Calculated effective electron mass, effective hole mass and band gap of crystals that contain caesium

For 8 crystals that contain caesium, we calculated the effective electron mass, effective hole mass and band gap with PBE+D3(BJ), using CP2K 2026.2, and gathered the results in the table.

| crystal | structure | electron mass (mₑ) | hole mass (mₑ) | band gap (eV) |
|---|---|---|---|---|
| CsMgF3 | cubic perovskite | 0.4 | 1.4 | 6.824 |
| Cs3I2Br | C2/m | 0.3 | 1.2 | 3.799 |
| CsPbIF2 | Pmmm | 0.5 | 1.8 | 2.934 |
| CsIF2 | R-3m | 1.1 | 2.1 | 2.404 |
| Cs5KTe2H2 | I4/mmm | 0.4 | 0.6 | 1.917 |
| Cs2Pb2BrCl5 | I4/mmm | 0.2 | 0.2 | 1.882 |
| Cs2Pb2Br3Cl3 | Fmmm | 0.2 | 0.2 | 1.789 |
| Cs2CdPbBr6 | Fm-3m | 0.3 | 0.6 | 1.716 |

No crystal in the table exceeds the band gap of CsMgF3, at 6.824 eV, and none falls below that of Cs2CdPbBr6, at 1.716 eV. The band gap generally follows the effective hole mass. Crystals with a larger effective hole mass mostly show a larger band gap, even if not all of them do. CsIF2 and CsMgF3 go against this trend. CsIF2 has the larger effective hole mass (2.1 mₑ against 1.4 mₑ), yet its band gap is smaller, at 2.404 eV against 6.824 eV.